**A table of electron affinity and band gap for films that contain oxygen**

The table we put together listed the electron affinity and band gap of 10 films that contain oxygen, all calculated with HSE06@PBE in GPAW 26.7.0. We did not relax the structures in these runs. That had been done beforehand with r2SCAN.

```
crystal        crystal structure    film  electron affinity (eV)  band gap (eV)
LaTaO4(010)                 P2/c  11.3 Å                   1.894          5.991
GeO2(100)                 rutile  11.1 Å                   5.818          3.911
HfSnO4(100)                 Cmmm  10.2 Å                   5.635          2.856
BaO2(001)                 I4/mmm   3.4 Å                   1.122          4.382
GaAgO2(11-20)               R-3m   6.0 Å                   4.294          2.084
Ba2MgSO6(110)              Fm-3m  11.0 Å                   3.219          3.001
BSbO4(110)              I4_1/amd   4.4 Å                   6.152          3.243
LiBO2(010)                P2_1/c  10.9 Å                   0.871          6.918
LuPO4(110)              I4_1/amd   7.2 Å                   2.447          6.326
AlGaO3(010)                   Cc   8.4 Å                   3.547          4.916
```

Crystals whose electron affinity was larger usually had a band gap that was smaller, with some exceptions. Take BSbO4(110) and GaAgO2(11-20). BSbO4(110) had a larger electron affinity (6.152 eV vs. 4.294 eV) but a larger band gap (3.243 eV vs. 2.084 eV), which went against the trend. BSbO4(110) stood out with the largest electron affinity of the set, 6.152 eV, and LiBO2(010) with the smallest electron affinity, 0.871 eV.